Listed here are 13 crystals of two elements, each with its elastic constant C11, density of states near the Fermi level, entropy at 298 K and Poisson's ratio as calculated in VASP at the PBEsol level.

| crystal | structure | C11 (GPa) | DOS within 0.2 eV of the Fermi level (states/eV per atom) | entropy at 298 K (J/(K·mol of atoms)) | Poisson's ratio |
|---|---|---|---|---|---|
| Bi4S3 | R-3m | 81 | 0.171 | 44.9 | 0.31 |
| SrGa2 | P6/mmm | 114 | 0.452 | 41.0 | 0.21 |
| LaC2 | I4/mmm | 143 | 0.332 | 23.8 | 0.34 |
| AlAg | WC type | 146 | 0.231 | 35.6 | 0.35 |
| InAs | rock salt | 152 | 0.564 | 44.7 | 0.33 |
| LaP | rock salt | 181 | 0.129 | 33.2 | 0.25 |
| Ni3Ge | Cu3Au type | 314 | 0.589 | 28.9 | 0.30 |
| Be5Co | F-43m | 327 | 0.456 | 12.8 | 0.15 |
| Nb3Sb | Pm-3n | 340 | 0.577 | 31.7 | 0.29 |
| TaC | zinc blende | 340 | 0.359 | 23.1 | 0.35 |
| ReSi | P2_13 | 351 | 0.647 | 26.7 | 0.33 |
| FeSi | CsCl type | 465 | 0.352 | 19.4 | 0.29 |
| PtRu2 | CdI2 type | 596 | 1.023 | 32.8 | 0.27 |

We could not find any clear connection between the density of states near the Fermi level and the Poisson's ratio in these crystals.